## Computed minimum optical phonon frequency, Poisson's ratio and elastic constant C13, crystals of three elements

For 6 crystals of three elements I calculated the minimum optical phonon frequency, Poisson's ratio and elastic constant C13 with SevenNet-l3i5, using SevenNet 0.13.0. The results are in the table.

| crystal | min. optical phonon at Γ (cm⁻¹) | Poisson's ratio | C13 (GPa) |
|---|---|---|---|
| TaNb4Mo5 (P4/mmm) | 44 | 0.407 | 189.9 |
| NbAlO4 (I4_1/a) | 158 | 0.412 | 136.5 |
| TaW2N3 (P-3m1) | -122 | 0.365 | 92.3 |
| Mg2GeO4 (I-42d) | 109 | 0.320 | 76.9 |
| FeCoSn2 (P6/mmm) | 45 | 0.345 | 66.7 |
| ReMoO6 (P4/mmm) | -189 | 0.283 | 37.3 |

- On the whole, the elastic constant C13 is higher where the Poisson's ratio is higher.
- One pair that does not fit is NbAlO4 (Poisson's ratio 0.412, elastic constant C13 136.5 GPa) and TaNb4Mo5 (Poisson's ratio 0.407, elastic constant C13 189.9 GPa). The Poisson's ratio of NbAlO4 is higher, and still its elastic constant C13 is lower.
- TaNb4Mo5 has the highest elastic constant C13 in the table, 189.9 GPa, and ReMoO6 has the lowest elastic constant C13, 37.3 GPa.

A negative entry in the phonon column marks an imaginary frequency. I take that as a sign that this form of the structure is not stable.